Calculated elastic constant C44, density, elastic constant C12 and elastic constant C11 for crystals that contain lithium

All values in the table come from r2SCAN calculations in GPAW, and they cover the elastic constant C44, density, elastic constant C12 and elastic constant C11 of 11 crystals that contain lithium.

```
crystal        structure  C44 (GPa)  density (g/cm³)  C12 (GPa)  C11 (GPa)
LiAu3         Cu3Au type      35.17           14.962        103      139.7
LiPd2Pb          Heusler      39.91           10.591        102       98.5
LiLuRhSb           F-43m      73.96            9.626         85      155.8
LiGa2Au          Heusler      38.56            9.003         80       82.9
Li2InPt            F-43m      47.42            8.442         72       90.3
LiZnP       half-Heusler      60.50            3.696         34      137.8
LiGaHg2Te4           I-4      18.30            6.321         29       46.6
CsLiBr2           P4/nmm       4.08            3.703         22       26.2
LiCl           rock salt      27.00            2.101         21       66.1
Li2Te       antifluorite      22.05            3.376         16       48.5
NaLi5Bi2            P3m1      13.24            4.318         13       59.8
```

The highest density belongs to LiAu3 (14.962 g/cm³), while LiCl has the lowest (2.101 g/cm³). There is a tendency for a higher density to come with a higher elastic constant C12. Against this, NaLi5Bi2 has a higher density than LiZnP (4.318 g/cm³ against 3.696 g/cm³), while its elastic constant C12 is lower: 13 GPa against 34 GPa.